Calculated band gaps, crystals of three elements

For 18 crystals of three elements I ran r2SCAN+rVV10 calculations in VASP. The table gives the resulting band gaps. The mean atomic mass is not a calculated result. It follows from the formula.

\begin{tabular}{lrr}
\hline
crystal & mean atomic mass (u) & band gap (eV) \\
\hline
MgGaF5 (P4/mmm) & 27.00 & 4.45 \\
Al2GaN3 (Imm2) & 27.62 & 3.83 \\
ScAlH6 (Fm-3m) & 9.75 & 2.73 \\
Mg2BeS3 (P-3m1) & 25.63 & 2.69 \\
YBeCl5 (P4/mmm) & 39.31 & 2.46 \\
YCuCl4 (I-4) & 49.04 & 2.20 \\
Tl2GeF4 (P-42m) & 79.63 & 2.15 \\
Sr2PbSe3 (P-3m1) & 103.23 & 2.08 \\
Mg2CdS3 (Immm) & 42.87 & 2.02 \\
Zr2Se3S (Pm) & 75.24 & 0.69 \\
BaTeH6 (R-3) & 33.87 & 0.32 \\
LaBi2As3 (Cmmm) & 130.27 & 0.00 \\
ZnCd2Te3 (P6/mmm) & 112.17 & 0.00 \\
Sr2Sb3P (P3m1) & 95.25 & 0.00 \\
Ge3BSb3 (Pm) & 84.85 & 0.00 \\
In3SbAs4 (I-42m) & 95.74 & 0.00 \\
Al2SbP3 (P-3m1) & 44.77 & 0.00 \\
Be2Sb3P (P-6m2) & 69.05 & 0.00 \\
\hline
\end{tabular}

I split the table: 5 crystals contain antimony, with a mean band gap of 0.00 eV. The rest have a mean of 1.97 eV. Where the band gap is larger, the mean atomic mass is mostly lower. Sr2PbSe3 and Al2SbP3 go against this. Sr2PbSe3 has the larger band gap (2.08 eV against 0.00 eV), yet its mean atomic mass is higher: 103.23 u against 44.77 u.